Here we collect 6 crystals of space group P4/n and their lattice parameter c, maximum zone-centre phonon frequency without LO shift and formation energy. Every value was calculated with PBEsol, using the unnamed code.

| crystal | c (Å) | max. phonon at Γ, no LO shift (cm⁻¹) | formation energy (eV/atom) |
|---|---|---|---|
| WMoO6 | 7.983 | 1034.1 | -2.079 |
| Sc2ReO5 | 5.274 | 806.5 | -2.712 |
| La2ReO5 | 5.933 | 749.0 | -2.868 |
| Ca5Br8Cl2 | 6.662 | 227.8 | -2.229 |
| Pb5Br8Cl2 | 6.908 | 187.2 | -1.075 |
| Ba5Br8Cl2 | 7.204 | 183.1 | -2.454 |

Pb5Br8Cl2 comes out with the highest formation energy, at -1.075 eV/atom, while La2ReO5 has the lowest formation energy, at -2.868 eV/atom. There is a rough trend that the formation energy is higher where the lattice parameter c is larger.

WMoO6 and Pb5Br8Cl2 do not follow this. The lattice parameter c of WMoO6 is larger (7.983 Å versus 6.908 Å), but its formation energy of -2.079 eV/atom is lower than the -1.075 eV/atom of Pb5Br8Cl2. The 3 crystals that contain chlorine have a mean formation energy of -1.919 eV/atom, the others one of -2.553 eV/atom.